Results for crystals that contain nitrogen: effective electron mass and band gap

For 12 crystals that contain nitrogen, I calculated the effective electron mass and band gap with LDA, using CP2K. The values are collected below. The crystal structures had been relaxed with PBEsol before these calculations. Note that the mean atomic mass column comes from the chemical formula, not from the calculations.

| crystal | mean atomic mass (u) | electron mass (mₑ) | band gap (eV) |
|---|---|---|---|
| Sc4GaInN6 (C2/m) | 37.37 | 0.410 | 0.9 |
| SiGe5N8 (I-4) | 35.95 | 0.262 | 2.2 |
| B3AsN2 (I-4m2) | 22.56 | 0.289 | 0.8 |
| Ti3N2O3 (Cmc2_1) | 27.45 | 1.221 | 1.7 |
| Sc3InN4 (I4/mmm) | 38.21 | 0.271 | 0.5 |
| MgGe2SnN4 (Cm) | 43.04 | 0.540 | 0.7 |
| Sc4InN5 (Immm) | 36.47 | 0.289 | 0.5 |
| Sc2GaInB2N6 (C2) | 31.68 | 0.953 | 1.6 |
| Sc3AlInN5 (Cm) | 34.67 | 0.502 | 1.1 |
| MgGe2PbN4 (Cm) | 54.10 | 0.547 | 1.0 |
| Ga3AlN4 (P3m1) | 36.52 | 0.211 | 2.3 |
| Y5InN6 (C2/m) | 53.62 | 0.238 | 0.5 |

Of the crystals listed, Ti3N2O3 has the largest effective electron mass, at 1.221 mₑ, while Ga3AlN4 has the smallest, at 0.211 mₑ. I see no clear relation between the effective electron mass and the mean atomic mass in this table.